## Density and shear modulus across crystals of four elements

I calculated the density and shear modulus for 8 crystals of four elements with PBE+D3(BJ), using SIESTA 5.4.2, and put the results in the table below. Mean atomic mass is just worked out from the formula, so it isn't a computed result like the other columns.

| crystal | density (g/cm³) | mean atomic mass (u) | shear modulus (GPa) |
|---|---|---|---|
| MgZnHg2Te4 (I-4) | 6.3 | 125.2 | 12.0 |
| ZnHgTeSe (P3m1) | 6.7 | 118.1 | 13.6 |
| K4AgAuP2 (C2/m) | 4.1 | 65.4 | 15.0 |
| Ge2SnSe3S3 (P31m) | 4.9 | 66.3 | 23.3 |
| GaInAsN (I2_12_12_1) | 5.9 | 68.4 | 38.3 |
| Ga4SbAsP2 (P-42m) | 4.8 | 67.2 | 41.6 |
| Mg6SiGeSn (Imm2) | 3.0 | 40.6 | 43.1 |
| Ba2NaClO6 (Fm-3m) | 5.4 | 42.9 | 58.7 |

The shear modulus ranges from 12.0 GPa for MgZnHg2Te4 up to 58.7 GPa for Ba2NaClO6. Broadly, the crystals with a higher shear modulus are the ones with a lower mean atomic mass, though there are exceptions. It doesn't hold for GaInAsN and K4AgAuP2. With 38.3 GPa against 15.0 GPa, GaInAsN has the higher shear modulus of the two, yet its mean atomic mass (68.4 u) is higher than that of K4AgAuP2 (65.4 u).